This table reports the minimum direct gaps of 17 crystals of three elements, calculated with PBEsol using SIESTA. Structural relaxation had been carried out separately with PBE, prior to the calculations reported here. The mean atomic mass is not a calculated result but follows directly from the chemical formula.

```
crystal   structure  minimum direct gap (eV)  mean atomic mass (u)
Ga3InO6          Cm                    1.172                    42
HfTiO4       Pmn2_1                    2.077                    48
LiTaO3          R-3                    4.422                    47
Ba4Br6O      P6_3mc                    4.356                    95
InFeO3          R-3                    0.870                    44
ScFeO3          R-3                    1.174                    30
Rb2SnF6       P-3m1                    4.974                    45
NbGaC2       P6_3mc                    0.896                    47
In2TeS       Pmn2_1                    1.145                    97
Cs6Br4O        R-3c                    1.882                   103
NbBO4      I4_1/amd                    2.544                    28
TaInO4        P-4m2                    2.897                    60
YAl2N3         Immm                    1.916                    31
ScHO2          Pnma                    4.590                    19
ScCuSe2       I-42d                    1.341                    67
ZnWO4          P2/c                    2.799                    52
Ta3NbO10         Pm                    2.309                    57
```

For these entries, knowing the minimum direct gap does not allow the mean atomic mass to be judged in any clear way. Across the table, the minimum direct gap ranges from 0.870 eV for InFeO3 to 4.974 eV for Rb2SnF6.